### Crystals that contain sulfur: effective hole mass and band gap

Here are 10 crystals that contain sulfur with their effective hole mass and band gap. The values come from HSE06+D3(BJ) calculations run in VASP. The geometries used here were relaxed with r2SCAN+D3(BJ) first.

```
crystal          hole mass (mₑ)  band gap (eV)
W2TeS3 (C2/m)               0.7          1.157
Sn4TeS7 (P3m1)              0.5          1.479
Hg4SeS3 (Pm)                0.7          2.153
SiGeS4 (I4_1/a)             0.9          2.263
Si3GeS8 (I-42m)             0.9          2.404
HgS (Pnma)                  0.7          2.471
SiS2 (P4_2/nmc)             0.9          2.596
H16C11S2 (P-1)              2.1          2.652
H2C4SN (P2_1/c)             2.3          3.773
HgH3CSO3 (C2/c)             1.1          4.332
```

As a rule, though with exceptions, the effective hole mass is larger where the band gap is larger. Compare HgS and SiGeS4: HgS has a band gap of 2.471 eV and SiGeS4 one of 2.263 eV, so HgS has the larger band gap. Its effective hole mass is smaller, though: 0.7 mₑ for HgS, 0.9 mₑ for SiGeS4. Of all the crystals here, Sn4TeS7 has the smallest effective hole mass, 0.5 mₑ, and H2C4SN the largest, 2.3 mₑ. Splitting the table: 3 crystals contain carbon, and their mean effective hole mass is 1.8 mₑ, against 0.8 mₑ for the remaining ones.